This memo covers 9 crystals that contain sodium. For each, Young's modulus and minimum optical phonon frequency were calculated with MACE-MPA-0, using MACE.

| crystal | structure | Young's modulus (GPa) | min. optical phonon at Γ (cm⁻¹) |
|---|---|---|---|
| NaRu2BiO6 | R3 | 113.02 | 106.6 |
| NaSbO3 | P4/mbm | 232.55 | 83.0 |
| Na2SrSnO4 | P-6m2 | 46.42 | 73.0 |
| NaNb2AgO6 | R3 | 90.76 | 67.9 |
| KNa2PS4 | I-42m | 24.73 | 66.7 |
| NaPb3 | Cu3Au type | 32.46 | 46.8 |
| NaCu3SO | R3m | 14.17 | 45.6 |
| NaAg4Br5 | C2/m | 24.29 | 31.6 |
| Na5In3O4 | Cmmm | 68.53 | -94.5 |

Sorting by minimum optical phonon frequency roughly sorts by Young's modulus too. A higher minimum optical phonon frequency mostly means a higher Young's modulus. Compare KNa2PS4 and Na5In3O4. Minimum optical phonon frequency: 66.7 cm⁻¹ and -94.5 cm⁻¹. Young's modulus: 24.73 GPa and 68.53 GPa. So KNa2PS4 has the higher minimum optical phonon frequency but the lower Young's modulus. The minimum optical phonon frequency ranges from -94.5 cm⁻¹ for Na5In3O4 to 106.6 cm⁻¹ for NaRu2BiO6. Read negative values as imaginary frequencies. Any such value means this form of the structure is not stable.